The table below lists the maximum atomic spin moment and density of states near the Fermi level of 6 crystals that contain ruthenium, calculated with LDA in GPAW.

```json
[
  {"crystal": "MnRu2Sn", "structure": "Heusler", "max. spin moment of an atom (μB)": 2.9, "DOS within 0.2 eV of the Fermi level (states/eV per atom)": 0.718},
  {"crystal": "La2InRuO6", "structure": "Fm-3m", "max. spin moment of an atom (μB)": 0.5, "DOS within 0.2 eV of the Fermi level (states/eV per atom)": 0.447},
  {"crystal": "PtRu7", "structure": "P4/mmm", "max. spin moment of an atom (μB)": 0.4, "DOS within 0.2 eV of the Fermi level (states/eV per atom)": 1.715},
  {"crystal": "IrRu", "structure": "CsCl type", "max. spin moment of an atom (μB)": 0.0, "DOS within 0.2 eV of the Fermi level (states/eV per atom)": 2.171},
  {"crystal": "CuAgRhRu", "structure": "F-43m", "max. spin moment of an atom (μB)": 0.0, "DOS within 0.2 eV of the Fermi level (states/eV per atom)": 1.631},
  {"crystal": "RuMo", "structure": "CsCl type", "max. spin moment of an atom (μB)": 0.0, "DOS within 0.2 eV of the Fermi level (states/eV per atom)": 2.104}
]
```

The density of states near the Fermi level and the maximum atomic spin moment mostly moved in opposite directions: where the density of states near the Fermi level was higher, the maximum atomic spin moment was usually smaller. An exception to this was found in MnRu2Sn compared with La2InRuO6: 0.718 states/eV per atom against 0.447 states/eV per atom for the density of states near the Fermi level, which is higher for MnRu2Sn, but 2.9 μB against 0.5 μB for the maximum atomic spin moment, which is larger for MnRu2Sn.